## Computed effective hole mass and longitudinal speed of sound across crystals of space group P31m

This table collects calculated effective hole mass and longitudinal speed of sound for 19 crystals of space group P31m, obtained with PBEsol in the unnamed code.

```json
[
  {"crystal": "Al3In3Sb2As3P", "hole mass (mₑ)": 0.13, "longitudinal speed of sound (km/s)": 4.54},
  {"crystal": "Al3In3SbAs3P2", "hole mass (mₑ)": 0.16, "longitudinal speed of sound (km/s)": 4.83},
  {"crystal": "Zn5CdTe6", "hole mass (mₑ)": 0.21, "longitudinal speed of sound (km/s)": 3.65},
  {"crystal": "Zn6Te3SeS2", "hole mass (mₑ)": 0.22, "longitudinal speed of sound (km/s)": 4.21},
  {"crystal": "Mg3Zn2CdTe6", "hole mass (mₑ)": 0.28, "longitudinal speed of sound (km/s)": 3.56},
  {"crystal": "Cd6SeS5", "hole mass (mₑ)": 0.29, "longitudinal speed of sound (km/s)": 4.05},
  {"crystal": "Al3GaIn2P6", "hole mass (mₑ)": 0.30, "longitudinal speed of sound (km/s)": 6.11},
  {"crystal": "Al3Ga2InP6", "hole mass (mₑ)": 0.31, "longitudinal speed of sound (km/s)": 6.43},
  {"crystal": "Ga6AsN5", "hole mass (mₑ)": 0.34, "longitudinal speed of sound (km/s)": 6.67},
  {"crystal": "Al2GaIn3N6", "hole mass (mₑ)": 0.34, "longitudinal speed of sound (km/s)": 6.64},
  {"crystal": "Li2Al3AgTe6", "hole mass (mₑ)": 0.36, "longitudinal speed of sound (km/s)": 3.49},
  {"crystal": "B6P5N", "hole mass (mₑ)": 0.38, "longitudinal speed of sound (km/s)": 11.75},
  {"crystal": "Mg3Si2GeP3N3", "hole mass (mₑ)": 0.39, "longitudinal speed of sound (km/s)": 7.04},
  {"crystal": "Al5InP6", "hole mass (mₑ)": 0.39, "longitudinal speed of sound (km/s)": 6.99},
  {"crystal": "ZrTi2Zn3N6", "hole mass (mₑ)": 0.44, "longitudinal speed of sound (km/s)": 6.86},
  {"crystal": "Zr2TiZn3N6", "hole mass (mₑ)": 0.47, "longitudinal speed of sound (km/s)": 6.99},
  {"crystal": "Si3Ge2PbC6", "hole mass (mₑ)": 0.50, "longitudinal speed of sound (km/s)": 7.98},
  {"crystal": "B6AsN5", "hole mass (mₑ)": 0.66, "longitudinal speed of sound (km/s)": 12.82},
  {"crystal": "Sc3Al3Ga5BN12", "hole mass (mₑ)": 0.78, "longitudinal speed of sound (km/s)": 7.75}
]
```

Of all entries, B6AsN5 has the highest longitudinal speed of sound, 12.82 km/s, and Li2Al3AgTe6 the lowest, 3.49 km/s. Most crystals with a larger effective hole mass also show a higher longitudinal speed of sound, although the pattern is not strict.

Against this tendency, Li2Al3AgTe6 combines a larger effective hole mass than Al3In3SbAs3P2 (0.36 mₑ against 0.16 mₑ) with a longitudinal speed of sound that is lower (3.49 km/s against 4.83 km/s). The 3 crystals that contain boron have a mean longitudinal speed of sound of 10.77 km/s, the others a mean of 5.63 km/s.